## Computed mean nearest-neighbour distance and density of crystals that contain tellurium

For 11 crystals that contain tellurium, I calculated the mean nearest-neighbour distance and density with PET-OMat-S in UPET 0.3.1, and the results are in the table below.

```
crystal             mean nearest-neighbour distance (Å)  density (g/cm³)
SrLi3AlTe4 (P-43m)                                 2.79            3.739
GeSn4Te5 (I4)                                      3.01            6.127
InBiTe2 (R-3m)                                     3.23            6.859
Fe4Te7S (R3)                                       2.52            8.033
In8Te6SeS (Cmm2)                                   2.93            5.732
ZnCdTe2 (Pmc2_1)                                   2.73            5.480
Mg4Te2SeS (P-42m)                                  2.60            3.270
In8TeSeS6 (Cm)                                     2.58            4.845
Pb4TeSe2S (P4/mmm)                                 3.05            7.737
WTeO6 (R-3)                                        1.93            6.568
GeSb2Te4 (I-4m2)                                   3.02            6.043
```

In terms of density, the range runs from 3.270 g/cm³ for Mg4Te2SeS up to 8.033 g/cm³ for Fe4Te7S. As far as this table goes, knowing the density tells you little about the mean nearest-neighbour distance.